# Crystals of space group P6_3/mmc: minimum direct gaps

The table holds calculated minimum direct gaps of 7 crystals of space group P6_3/mmc. Method: HSE03. Program: VASP 6.6.1. The structures used here come from a relaxation with PBE. That step came first. No calculation is needed for the mean atomic mass. The formula gives it.

```
crystal  mean atomic mass (u)  minimum direct gap (eV)
AlInS3                     48                      1.8
ScN                        29                      2.1
CsMgCl3                    53                      6.2
LuInO3                     68                      3.4
Si                         28                      1.5
Na3P                       25                      0.9
InCuO2                     53                      2.2
```

The minimum direct gap is largest for CsMgCl3 (6.2 eV) and smallest for Na3P (0.9 eV). Sorted by mean atomic mass, the crystals show a mostly rising minimum direct gap. A crystal with a higher mean atomic mass usually has a larger minimum direct gap. Compare AlInS3 and ScN. For AlInS3, the mean atomic mass is 48 u, for ScN it is 29 u. So the mean atomic mass of AlInS3 is higher. But the minimum direct gap of AlInS3, 1.8 eV, is smaller than that of ScN, 2.1 eV.